# Point defects in crystals that contain phosphorus: defect formation energy and maximum gap near the Fermi level

The table below lists the defect formation energy and maximum gap near the Fermi level of 14 point defects in crystals that contain phosphorus. All values were calculated with PBEsol in VASP 6.6.1.

```
crystal     crystal structure                                                                                         defect  defect formation energy (eV)  max. gap near the Fermi level (eV)
GaIn5P6                 P-4m2                                              Ga-on-In antisite (site 1 of 3), cell of 24 atoms                        −0.291                                 0.6
AlGa2As2P                Imm2                                                             P-on-As antisite, cell of 30 atoms                        −0.179                                 1.3
Ga2In2AsP3               Pmm2                                               As-on-P antisite (site 2 of 2), cell of 32 atoms                         0.138                                 0.5
AlGaSbP                  Pmm2                                                             P-on-Ga antisite, cell of 32 atoms                         1.647                                 0.2
AlInSbP                  Pmm2                                                             P-on-Al antisite, cell of 32 atoms                         1.832                                 0.3
AlGa3As2P2               P3m1                                                              Al interstitial, cell of 33 atoms                         2.096                                 0.8
Ga4As3P                 P-43m                                                            As-on-Ga antisite, cell of 32 atoms                         2.155                                 0.3
AlIn3P4                 P-4m2                                               P-on-In antisite (site 1 of 2), cell of 32 atoms                         2.235                                 0.3
Al2Ga2AsP3               Amm2                                                                   As vacancy, cell of 31 atoms                         3.279                                 0.5
Al5InP6                  C222                                              In-on-P antisite (next to 4 Al), cell of 24 atoms                         3.783                                 0.3
Al6InAs2P5               Imm2                                                      P vacancy (site 1 of 5), cell of 27 atoms                         3.905                                 0.5
Al2AsP                    R3m  Al vacancy (next to 1 As and 3 P), +1.2% biaxial strain in the (0001) plane, cell of 51 atoms                         4.738                                 1.2
Ca3P2O8                  R-3m                                                      O vacancy (2-fold site), cell of 51 atoms                         4.773                                 4.2
AlP               zinc blende                                                             Al-on-P antisite, cell of 32 atoms                         5.679                                 0.4
```

It is natural to ask whether the defect formation energy and the maximum gap near the Fermi level are linked. For the crystals in this table, there is no clear sign that they are. It helps to compare groups. Among the 7 crystals that contain gallium, the defect formation energy averages 1.264 eV, whereas the remaining crystals average 3.849 eV. The defects here are neutral, and their energies are given for atoms exchanged with the pure elements.